The table below gives the calculated density, volume per atom and effective hole mass of 6 crystals of space group Pm, obtained with PBE in the unnamed plane-wave code. The mean atomic mass is not a calculated result but follows from the formula.

```
crystal,density (g/cm³),mean atomic mass (u),volume per atom (Å³),hole mass (mₑ)
GeSnPb2Cl8,4.06,74,30.326,2.4
Ba4ZnCd3Se4O4,5.60,83,24.674,0.4
Al7Ga2InP10,2.92,38,21.377,0.4
Zn3CdO4,5.79,47,13.356,0.2
MgZn7O8,5.14,38,12.308,0.5
HfSi5N8,4.39,31,11.645,1.2
```

- The volume per atom ranges from 11.645 Å³ for HfSi5N8 to 30.326 Å³ for GeSnPb2Cl8.
- Crystals with a higher mean atomic mass tend to have a larger volume per atom as well.
- Not every pair fits. Ba4ZnCd3Se4O4 has a mean atomic mass of 83 u and GeSnPb2Cl8 one of 74 u, yet the volume per atom of Ba4ZnCd3Se4O4 (24.674 Å³) is smaller than that of GeSnPb2Cl8 (30.326 Å³).